Calculated volume per atom and density of crystals that contain indium

For 11 crystals that contain indium, the volume per atom and density were calculated with SevenNet-0 using SevenNet 0.13.0. The results are tabulated below. The mean atomic mass column followed directly from each formula and was not calculated.

| crystal | structure | volume per atom (Å³) | mean atomic mass (u) | density (g/cm³) |
|---|---|---|---|---|
| InPt6Bi | P4/mmm | 17.423 | 186.78 | 17.80 |
| Li2TaNb3In2N8 | C222 | 11.000 | 50.95 | 7.69 |
| TiIn3 | Imm2 | 22.375 | 98.08 | 7.28 |
| Ba2NbInO6 | Amm2 | 15.284 | 57.84 | 6.28 |
| YSc2In2N5 | C2/m | 12.796 | 47.85 | 6.21 |
| GaInO3 | Cm | 12.743 | 46.51 | 6.06 |
| ScAlGaInN4 | P2/m | 10.758 | 39.06 | 6.03 |
| InAgGe2O6 | R-3 | 14.515 | 46.39 | 5.31 |
| ScGa2InO6 | Cm | 12.509 | 39.52 | 5.25 |
| GaInSbP | Pmn2_1 | 27.539 | 84.32 | 5.08 |
| Al2GaInN4 | Pm | 12.202 | 36.82 | 5.01 |

Crystals with a higher mean atomic mass mostly had a larger volume per atom as well. Against this, Li2TaNb3In2N8 had a higher mean atomic mass than InAgGe2O6 (50.95 u and 46.39 u), while its volume per atom was smaller (11.000 Å³ and 14.515 Å³). InPt6Bi and GaInSbP formed a further exception. InPt6Bi had the higher mean atomic mass (186.78 u against 84.32 u), yet its volume per atom was smaller (17.423 Å³ against 27.539 Å³). GaInSbP had the largest volume per atom, at 27.539 Å³, and ScAlGaInN4 the smallest, at 10.758 Å³.